Summary of density, mean nearest-neighbour distance and band gap for crystals that contain oxygen

This table holds calculated density, mean nearest-neighbour distance and band gap for 17 crystals that contain oxygen, obtained with r2SCAN+D4 in VASP.

| crystal | density (g/cm³) | mean nearest-neighbour distance (Å) | band gap (eV) |
|---|---|---|---|
| Li2H2SO5 (P2_1) | 2.146 | 1.41 | 6.621 |
| AlAsO4 (I-4) | 2.911 | 1.69 | 5.310 |
| NaHO (P4/nmm) | 2.201 | 1.42 | 4.246 |
| BaNaLaTeO6 (F-43m) | 6.424 | 2.13 | 3.704 |
| MgZnO2 (C2/m) | 5.355 | 2.09 | 2.831 |
| CdH2O2 (P-3m1) | 4.965 | 1.24 | 2.245 |
| TeO3 (R-3c) | 6.432 | 1.91 | 2.018 |
| LiBiO3 (R-3) | 7.178 | 2.09 | 1.690 |
| MgZn2GaInO6 (Pm) | 5.573 | 1.96 | 1.398 |
| HgO (Pnma) | 11.011 | 2.06 | 1.392 |
| Ba3MgO4 (Pm-3m) | 5.454 | 2.67 | 1.093 |
| GaInCu2O4 (P2/m) | 6.382 | 1.90 | 0.914 |
| Al2AgAuO4 (P-6m2) | 8.007 | 1.96 | 0.787 |
| Bi2TeO2 (I4/mmm) | 9.564 | 2.55 | 0.164 |
| CsKBi2O6 (Fm-3m) | 7.340 | 2.31 | 0.000 |
| InP2BrO4 (P4/mmm) | 5.156 | 2.13 | 0.000 |
| CsBiO3 (cubic perovskite) | 7.984 | 2.34 | 0.000 |

Where the band gap was larger, the mean nearest-neighbour distance was usually smaller. One exception was BaNaLaTeO6: its band gap was larger than that of GaInCu2O4 (3.704 eV against 0.914 eV), yet its mean nearest-neighbour distance was larger (2.13 Å against 1.90 Å). Another pair that did not follow the tendency was Ba3MgO4 and InP2BrO4. Ba3MgO4 had the larger band gap (1.093 eV versus 0.000 eV), but its mean nearest-neighbour distance was larger, at 2.67 Å against 2.13 Å. Averaged over the 3 crystals that contain hydrogen, the band gap was 4.371 eV, compared with 1.521 eV for the others.